Table of Young's modulus and density for crystals that contain arsenic

This table holds Young's modulus and density for 12 crystals that contain arsenic, each obtained from MACE-MPA-0 calculations run in MACE.

| crystal | Young's modulus (GPa) | density (g/cm³) |
|---|---|---|
| ZrHf3AsC3 (Pmmm) | 306.88 | 10.599 |
| BAs (wurtzite) | 210.86 | 5.063 |
| Ca2MgAs2H4O10 (P-1) | 99.30 | 3.330 |
| Al5As4P (R3m) | 96.42 | 3.390 |
| SrCo2AsP (P4/mmm) | 95.08 | 5.918 |
| Al3AsPN (P3m1) | 90.41 | 3.132 |
| Al2In2AsP3 (Pm) | 87.51 | 3.885 |
| Al2In5As5P2 (R3m) | 65.70 | 4.697 |
| GaIn5As5P (Cm) | 63.38 | 5.150 |
| CuSnAs2 (I-42d) | 54.55 | 5.554 |
| In3SbAsP (P3m1) | 50.13 | 5.167 |
| MnAgAsS3 (Cc) | 30.81 | 4.142 |

The density ranges from 3.132 g/cm³ for Al3AsPN to 10.599 g/cm³ for ZrHf3AsC3. In this set, Young's modulus shows no clear dependence on density. A pair close in density is BAs and GaIn5As5P (5.063 g/cm³, 5.150 g/cm³). Their Young's moduli are 210.86 GPa and 63.38 GPa. Averaged over the 4 crystals that contain aluminium, the density is 3.776 g/cm³. The remaining entries average 5.615 g/cm³.